Results for crystals of three elements: degree of spin polarisation near the Fermi level, net spin moment per atom and density

The following 9 crystals of three elements were calculated with PBEsol in the unnamed code. The table gives their degree of spin polarisation near the Fermi level, net spin moment per atom and density.

```
crystal	structure	degree of spin polarisation (%)	net moment per atom (μB)	density (g/cm³)
MgCu3O4	P4/mmm	14.18	0.104	6.3
V2AlFe3	P4/mmm	51.46	0.122	7.2
ZnCuO2	P-4m2	32.67	0.193	5.8
Fe2MoB4	Immm	61.97	0.194	7.4
CoAg2Sn	Pm	54.01	0.342	10.0
VPtSi	half-Heusler	58.68	0.558	9.9
CoNiCu	I4mm	63.49	0.732	9.4
FeNiCu	P3m1	42.55	1.013	9.0
Fe2Co3Pt3	Fmmm	52.13	1.477	14.4
```

The net spin moment per atom mostly increases along with the density, with some exceptions. CoAg2Sn is an exception to this: its density is higher than that of FeNiCu (10.0 g/cm³ against 9.0 g/cm³), yet its net spin moment per atom is smaller (0.342 μB against 1.013 μB). The largest and smallest values of density are found for Fe2Co3Pt3 (14.4 g/cm³) and ZnCuO2 (5.8 g/cm³) respectively. Crystals that contain cobalt, 3 in total, average 11.3 g/cm³ in density, compared with 7.6 g/cm³ for the remaining ones.